Computed values for point defects in crystals that contain selenium: change in volume per atom and distance to the site's neighbours

Each row of the table is one of 10 point defects in crystals that contain selenium. The change in volume per atom and distance to the site's neighbours are given for each. The calculations used PET-OMat-S+D3(BJ) and were run in UPET 0.3.1.

| crystal | crystal structure | defect | change in volume (%) | mean distance to neighbours (Å) |
|---|---|---|---|---|
| GaInSeS | P-6m2 | Mg-doped, cell of 32 atoms | -0.62 | 2.586 |
| W4SeS7 | P3m1 | Bi-doped, cell of 36 atoms | 1.85 | 2.853 |
| ZrSnSeS3 | P3m1 | Br-doped, cell of 24 atoms | 0.08 | 2.793 |
| CdCu2GeSe4 | I-42m | 6.25% As | -0.31 | 2.408 |
| Sn2Se3S | Pc | 12.5% Sb | -0.44 | 2.715 |
| SnSeS | P-3m1 | 25% Ta | -3.84 | 2.579 |
| Ga2TeSe | R3m | Cl-doped, −1.2% biaxial strain in the (0001) plane, cell of 28 atoms | 0.65 | 2.634 |
| Se | P3_121 | 11.1% Cl | -0.01 | 2.796 |
| MoTeSe | P-6m2 | P-doped, cell of 24 atoms | -1.23 | 2.459 |
| BiSb3Te4Se2 | P1 | Br-doped, cell of 30 atoms | 1.85 | 3.070 |

In this table, 3 crystals contain tin. Their mean change in volume per atom is -1.40 %. The remaining crystals average 0.31 %. A rough rule holds in this set. A larger change in volume per atom tends to come with a larger distance to the site's neighbours. Treat it as a tendency only. Here is a case that breaks the rule. CdCu2GeSe4 with 6.25% As has a change in volume per atom of -0.31 %, Mg-doped GaInSeS one of -0.62 %. So the change in volume per atom is larger for CdCu2GeSe4 with 6.25% As. Its distance to the site's neighbours is 2.408 Å, though, and that is smaller than 2.586 Å for Mg-doped GaInSeS. Cl-doped Ga2TeSe and Se with 11.1% Cl likewise go against the tendency. With 0.65 %, Cl-doped Ga2TeSe has a larger change in volume per atom than Se with 11.1% Cl, which has -0.01 %. But the distance to the site's neighbours of Cl-doped Ga2TeSe is smaller: 2.634 Å, compared with 2.796 Å for Se with 11.1% Cl.